**Band gaps of crystals that contain selenium**

We ran DD-RSH-CAM calculations in VASP on 9 crystals that contain selenium, and the table shows the resulting band gaps. Structure relaxation was done separately with PBEsol before the calculations shown here. Note on the columns: the mean atomic mass follows from the formula alone and does not depend on the calculations.

| crystal | structure | mean atomic mass (u) | band gap (eV) |
|---|---|---|---|
| NbAu3Te3Se | R3m | 143.20 | 1.5 |
| NbAg3Te3Se | R3m | 109.79 | 1.8 |
| NbCu3Te3Se | R3m | 93.16 | 1.5 |
| Y2Se3 | P-3m1 | 82.95 | 2.0 |
| ZnIn2Se2S2 | Cmm2 | 73.87 | 2.2 |
| Sc2Se3 | P-3m1 | 65.37 | 2.3 |
| K6SeS2 | I4/mmm | 41.96 | 4.5 |
| Na6SeS2 | I4/mmm | 31.23 | 4.3 |
| Li6SeS2 | I4/mmm | 20.53 | 4.9 |

The series Li6SeS2 4.9 eV, Na6SeS2 4.3 eV, K6SeS2 4.5 eV replaces one element by the next heavier one in its group, but the band gap neither rises nor falls all the way. Crystals with a larger band gap mostly have a lower mean atomic mass, although the trend is not strict. One exception to this is NbAg3Te3Se, which has a larger band gap than NbCu3Te3Se (1.8 eV against 1.5 eV), yet its mean atomic mass of 109.79 u is higher than the 93.16 u of NbCu3Te3Se.